# Results for crystals of two elements: density and volume per atom

For 11 crystals of two elements, the table gives the density and volume per atom as we calculate them with PBE, using VASP. The column of mean atomic masses needs no calculation, since the formula fixes it.

| crystal | structure | mean atomic mass (u) | density (g/cm³) | volume per atom (Å³) |
|---|---|---|---|---|
| TiTa4 | P6/mmm | 154.33 | 9.1 | 28.1 |
| CaTa3 | Cu3Au type | 145.73 | 11.7 | 20.6 |
| LiRe3 | P6_3/mmc | 141.39 | 16.8 | 13.9 |
| Bi3Br4 | P6/mmm | 135.22 | 7.3 | 30.6 |
| RhRu2 | P6_3/mmc | 101.68 | 12.2 | 13.9 |
| TiSe | NiAs type | 63.42 | 6.1 | 17.3 |
| BiH3 | Pm-3n | 53.00 | 8.8 | 10.0 |
| CdS5 | I4/mmm | 45.45 | 2.7 | 28.0 |
| K2Ti | I4/mmm | 42.02 | 1.8 | 39.5 |
| Mg5Co3 | Pm-3m | 37.29 | 3.3 | 18.7 |
| AlH4 | I4/mmm | 6.20 | 1.2 | 8.7 |

The density ranges from 1.2 g/cm³ for AlH4 to 16.8 g/cm³ for LiRe3. Crystals with a higher mean atomic mass mostly have a higher density as well.

The tendency does not hold for TiTa4 and LiRe3. Although TiTa4 has the higher mean atomic mass of the two, 154.33 u against 141.39 u, its density of 9.1 g/cm³ is lower than the 16.8 g/cm³ of LiRe3. Density divides mean atomic mass by volume per atom, and TiTa4 loses on volume: 28.1 Å³ against 13.9 Å³ for LiRe3. That is why it is less dense despite its heavier atoms.